The table lists minimum direct gap, mean nearest-neighbour distance, effective electron mass and density for 10 crystals that contain phosphorus, calculated with PBEsol in GPAW 26.7.0.

```
crystal     structure  minimum direct gap (eV)  mean nearest-neighbour distance (Å)  electron mass (mₑ)  density (g/cm³)
FeP2             Pnnm                     0.66                               2.2206               1.176             5.25
Na2PNO6            Pm                     3.08                               1.5603               1.012             2.24
LiZnPSe4          I-4                     2.00                               2.2997               0.989             4.11
BaSrP4O12        P2/m                     5.27                               1.8123               0.536             4.36
LiInPI            R3m                     1.01                               2.6990               0.401             4.76
SiGeP2O            Cc                     1.20                               1.9332               0.393             3.18
Al3PN2         Cmc2_1                     2.49                               1.9859               0.378             2.96
CdHgPBr          Pmm2                     1.07                               2.5328               0.150             6.05
AlIn4SbP4         I-4                     0.80                               2.4888               0.065             4.74
AlIn4As3P2         C2                     0.44                               2.4889               0.036             4.98
```

- The density is highest for CdHgPBr and lowest for Na2PNO6, at 6.05 g/cm³ and 2.24 g/cm³.
- As a rule, though not without exceptions, a crystal with a larger mean nearest-neighbour distance also has a higher density.
- LiInPI and FeP2 run against this: LiInPI has the larger mean nearest-neighbour distance (2.6990 Å against 2.2206 Å), yet its density is lower, 4.76 g/cm³ against 5.25 g/cm³.
- The 3 crystals that contain oxygen have a mean density of 3.26 g/cm³. The others average 4.69 g/cm³.